A table of computed formation energy, minimum direct gap and volume per atom for crystals that contain zinc

Using WC in SIESTA, we computed the formation energy, minimum direct gap and volume per atom of 13 crystals that contain zinc. The table summarizes these results.

```
crystal        structure  formation energy (eV/atom)  minimum direct gap (eV)  volume per atom (Å³)
ZnSiO3               R-3                     −2.3888                     4.27                  9.04
Hf2ZnCdO6             R3                     −2.7869                     3.55                 12.13
ZnAl6SiN8             Pm                     −1.5050                     2.82                 10.51
ZnAlPSe              R3m                     −0.5904                     2.12                 21.74
Mg3ZnSe4            P3m1                     −1.0884                     2.00                 25.74
Mg2Zn2SeS3          P3m1                     −1.0808                     2.00                 22.16
ZnGeO2            Pmc2_1                     −1.3773                     1.98                 14.67
ZnS            NiAs type                     −0.5495                     1.87                 16.40
LiZnP       half-Heusler                     −0.4975                     1.66                 15.50
Zn5Se4S            I-4m2                     −0.6230                     1.43                 22.34
ZnTe         zinc blende                     −0.2525                     1.24                 28.80
ZnCdSiO4            Imma                     −1.7859                     1.11                 11.01
Zn3CdO4               Cm                     −1.4083                     0.39                 12.81
```

The formation energy reaches its maximum of −0.2525 eV/atom for ZnTe. Its minimum, −2.7869 eV/atom, belongs to Hf2ZnCdO6. We observe a positive trend between the volume per atom and the formation energy. Exceptions may occur. An exception appears for Mg3ZnSe4 and LiZnP. Their volumes per atom are 25.74 Å³ and 15.50 Å³, so the volume per atom of Mg3ZnSe4 is larger. Their formation energies are −1.0884 eV/atom and −0.4975 eV/atom, so the formation energy of Mg3ZnSe4 is lower. Averaged over the 5 crystals that contain oxygen, the formation energy is −1.9494 eV/atom. The other crystals give a mean of −0.7734 eV/atom.